Results for films that contain selenium: electron affinity and minimum direct gap

Calculated values of electron affinity and minimum direct gap are given for 13 films that contain selenium. All calculations were carried out in GPAW at the PBEsol level.

```json
[
  {"crystal": "Zn2TeSe(10-10)", "crystal structure": "–", "film": "7 Å, Se at the surface", "electron affinity (eV)": 3.87, "minimum direct gap (eV)": 1.85},
  {"crystal": "Cd3TeSeS(010)", "crystal structure": "Cm", "film": "6.5 Å", "electron affinity (eV)": 4.02, "minimum direct gap (eV)": 1.55},
  {"crystal": "Cd3Hg3TeSe2S3(10-10)", "crystal structure": "P31m", "film": "12.8 Å", "electron affinity (eV)": 4.76, "minimum direct gap (eV)": 0.78},
  {"crystal": "ScTlSe2(11-20)", "crystal structure": "R-3m", "film": "3.9 Å", "electron affinity (eV)": 3.61, "minimum direct gap (eV)": 1.98},
  {"crystal": "GaCuSe2(110)", "crystal structure": "I-42d", "film": "9.9 Å", "electron affinity (eV)": 4.17, "minimum direct gap (eV)": 1.03},
  {"crystal": "OsSe2(001)", "crystal structure": "–", "film": "9 Å, Se at the surface", "electron affinity (eV)": 4.56, "minimum direct gap (eV)": 0.26},
  {"crystal": "GePbSeS(110)", "crystal structure": "Pmn2_1", "film": "7.6 Å", "electron affinity (eV)": 3.66, "minimum direct gap (eV)": 0.94},
  {"crystal": "Cd2SeS(11-20)", "crystal structure": "–", "film": "8 Å, Se at the surface", "electron affinity (eV)": 4.17, "minimum direct gap (eV)": 1.79},
  {"crystal": "Co2SbAsSe2(001)", "crystal structure": "P2_1", "film": "11.6 Å", "electron affinity (eV)": 4.63, "minimum direct gap (eV)": 0.24},
  {"crystal": "Zn6Te5Se(100)", "crystal structure": "C2", "film": "12.7 Å", "electron affinity (eV)": 3.64, "minimum direct gap (eV)": 1.58},
  {"crystal": "BaAg2SnSe4(010)", "crystal structure": "I222", "film": "7.4 Å", "electron affinity (eV)": 4.03, "minimum direct gap (eV)": 1.31},
  {"crystal": "MgCdSe2(110)", "crystal structure": "Pmn2_1", "film": "7.6 Å", "electron affinity (eV)": 4.49, "minimum direct gap (eV)": 1.18},
  {"crystal": "Te8Se(100)", "crystal structure": "C2", "film": "14.8 Å", "electron affinity (eV)": 4.22, "minimum direct gap (eV)": 0.51}
]
```

Among the listed crystals, the electron affinity of Cd3Hg3TeSe2S3(10-10) is largest and that of ScTlSe2(11-20) is smallest, with 4.76 eV and 3.61 eV respectively. A tendency is seen for the electron affinity to be smaller where the minimum direct gap is larger. Against this tendency, the electron affinity of Cd2SeS(11-20) (4.17 eV) is larger than that of GePbSeS(110) (3.66 eV), even though the minimum direct gap of Cd2SeS(11-20) (1.79 eV) is larger than that of GePbSeS(110) (0.94 eV).